Films that contain phosphorus compared by ionisation energy, electron affinity and band gap

The table lists ionisation energy, electron affinity and band gap for 13 films that contain phosphorus, all calculated at the MS2 level with GPAW. Structures used here were first relaxed at the PBE level.

\begin{tabular}{lrrrrr}
\hline
crystal & crystal structure & film & ionisation energy (eV) & electron affinity (eV) & band gap (eV) \\
\hline
B2PN(11-20) & R3m & 10.2 Å & 4.99 & 4.693 & 0.296 \\
Al2GaP3(11-20) & P3m1 & 5.8 Å & 5.79 & 5.078 & 0.712 \\
Ga2SbP(110) & Pmn2\_1 & 10.7 Å & 5.03 & 3.956 & 1.075 \\
Al2GaAs2P(010) & Cm & 10.0 Å & 5.60 & 4.440 & 1.158 \\
AlGa2P3(010) & Imm2 & 17.5 Å & 5.78 & 4.379 & 1.403 \\
Al4GaAs2P3(100) & Imm2 & 7.9 Å & 5.82 & 4.165 & 1.651 \\
Ga4As3P(010) & Cm & 4.0 Å & 5.52 & 3.652 & 1.863 \\
GaAlP2(11-20) & P3m1 & 9.7 Å & 5.87 & 3.870 & 1.996 \\
AlGa3As2P2(010) & Cm & 4.0 Å & 5.75 & 3.680 & 2.072 \\
GaP(11-20) & wurtzite & 3.9 Å & 6.01 & 3.795 & 2.217 \\
AlP(10-10) & wurtzite & 16.8 Å & 5.96 & 3.747 & 2.217 \\
AlGaInP3(010) & Cm & 4.0 Å & 5.93 & 3.638 & 2.297 \\
GaPO4(100) & I-4 & 10.0 Å & 8.59 & 5.152 & 3.433 \\
\hline
\end{tabular}

At 3.433 eV, the band gap of GaPO4(100) is the largest in the set, while B2PN(11-20) sits at the bottom with 0.296 eV. The ionisation energy mostly follows the band gap: the larger the one, the higher the other, with some exceptions. Ga4As3P(010) and Al2GaP3(11-20) go against this: Ga4As3P(010) has the larger band gap (1.863 eV against 0.712 eV), yet its ionisation energy is lower, 5.52 eV against 5.79 eV. Compare AlGa3As2P2(010) with Al4GaAs2P3(100) as well. The band gap of AlGa3As2P2(010) is larger (2.072 eV vs 1.651 eV), while the ionisation energy of AlGa3As2P2(010) is lower (5.75 eV vs 5.82 eV).